Calculated elastic constant C44 and elastic constant C13 for crystals that contain iridium

We use UPET with PET-OMat-S to calculate the elastic constant C44 and elastic constant C13 of 14 crystals that contain iridium. The table shows the results. The column for mean atomic mass needs no calculation, since the formula alone determines it.

| crystal | structure | C44 (GPa) | mean atomic mass (u) | C13 (GPa) |
|---|---|---|---|---|
| AuIrTe2 | R-3m | 12.1 | 161 | 56.54 |
| TlIr2Pb2 | P-3m1 | 30.4 | 201 | 86.32 |
| Sc4Ga2PtIr | R-3m | 33.8 | 88 | 75.67 |
| MnCrIr6Si8 | R3 | 42.9 | 93 | 68.56 |
| Cu6RhIr | P-6m2 | 43.6 | 85 | 113.86 |
| IrRu3Ge4 | R3 | 44.9 | 98 | 103.29 |
| TlIr2Sn2 | P-3m1 | 45.8 | 165 | 104.04 |
| MnGa2Ir | P4/mmm | 56.5 | 97 | 109.06 |
| CuIr2 | I4/mcm | 72.4 | 149 | 199.96 |
| Co3IrSi3Ge | R3 | 84.6 | 66 | 136.98 |
| Al2CuIr | P4mm | 97.6 | 77 | 119.00 |
| Al4NiIrRu2 | R-3m | 110.2 | 70 | 113.38 |
| LaLuIr6B4 | P6/mmm | 119.1 | 126 | 198.79 |
| CoIrRu | P3m1 | 138.1 | 117 | 110.27 |

Crystals with a higher elastic constant C13 tend to have a higher elastic constant C44 as well. The trend breaks for CuIr2 and CoIrRu. Although the elastic constant C13 of CuIr2 is higher (199.96 GPa, compared with 110.27 GPa for CoIrRu), the elastic constant C44 of CuIr2 is lower (72.4 GPa, compared with 138.1 GPa). We find a further exception in Cu6RhIr and MnGa2Ir. Although Cu6RhIr has the higher elastic constant C13 (113.86 GPa for Cu6RhIr, 109.06 GPa for MnGa2Ir), its elastic constant C44 of 43.6 GPa is lower than the 56.5 GPa of MnGa2Ir. The elastic constant C13 is almost the same for MnGa2Ir (109.06 GPa) and CoIrRu (110.27 GPa). Their elastic constants C44, 56.5 GPa and 138.1 GPa, are clearly different. The elastic constant C13 ranges from 56.54 GPa for AuIrTe2 up to 199.96 GPa for CuIr2. The 3 crystals that contain copper have a mean elastic constant C13 of 144.27 GPa, while the others average 105.72 GPa.